This section reports calculated mean nearest-neighbour distance, density of states near the Fermi level and band gap for 11 crystals of space group I-4m2. All values come from LAK calculations carried out in VASP 6.6.1.

```
crystal,mean nearest-neighbour distance (Å),DOS within 0.2 eV of the Fermi level (states/eV per atom),band gap (eV)
TaVO4,1.993,0.1,0.000
Al5As2N3,2.058,0.1,0.000
Zr2Ge2SnC,2.447,0.4,0.000
AlIn2Sb2N,2.507,0.1,0.000
TiSi,2.528,0.3,0.000
In5Sb3N2,2.536,0.3,0.000
GaSi,2.594,0.4,0.000
TaGe,2.609,0.5,0.000
AlSb2As3,2.659,0.3,0.000
SiSn,2.781,0.4,0.000
GeSn,2.896,0.4,0.000
```

Crystals with a larger mean nearest-neighbour distance tend, on the whole, to have a higher density of states near the Fermi level as well. An exception is AlSb2As3 compared with Zr2Ge2SnC: although the mean nearest-neighbour distance of AlSb2As3 is larger (2.659 Å against 2.447 Å), its density of states near the Fermi level is lower (0.3 states/eV per atom against 0.4 states/eV per atom). GeSn and TaGe also run against the tendency, in that the larger mean nearest-neighbour distance belongs to GeSn (2.896 Å, against 2.609 Å for TaGe), while the density of states near the Fermi level of GeSn, 0.4 states/eV per atom, is lower than the 0.5 states/eV per atom found for TaGe. AlIn2Sb2N and In5Sb3N2 have almost the same mean nearest-neighbour distance (2.507 Å and 2.536 Å) but a clearly different density of states near the Fermi level (0.1 states/eV per atom and 0.3 states/eV per atom). At 2.896 Å, the mean nearest-neighbour distance of GeSn exceeds that of every other entry, and at 1.993 Å, the mean nearest-neighbour distance of TaVO4 is below all the rest.